The table below lists the lattice parameter c and mean nearest-neighbour distance of 13 crystals of space group I4_1/a that contain oxygen, calculated with SevenNet-l3i5 in SevenNet.

```
crystal	c (Å)	mean nearest-neighbour distance (Å)
MgCu2O4	9.4291	1.897
HfTiO4	10.4863	1.906
ZrHfO4	10.5539	2.060
HfGeO4	10.5909	1.850
ZrGeO4	10.7173	1.856
ZrSnO4	10.7875	2.031
GeSnO4	10.9371	1.853
YNbO4	11.1583	1.978
GdNbO4	11.2906	1.983
YVO4	11.3308	1.859
CaTeO4	11.5412	1.959
BiVO4	11.7270	1.874
LaNbO4	11.7536	1.998
```

For the crystals considered here, the lattice parameter c and the mean nearest-neighbour distance vary largely independently of each other. Among these crystals, the mean nearest-neighbour distance is largest for ZrHfO4 (2.060 Å) and smallest for HfGeO4 (1.850 Å).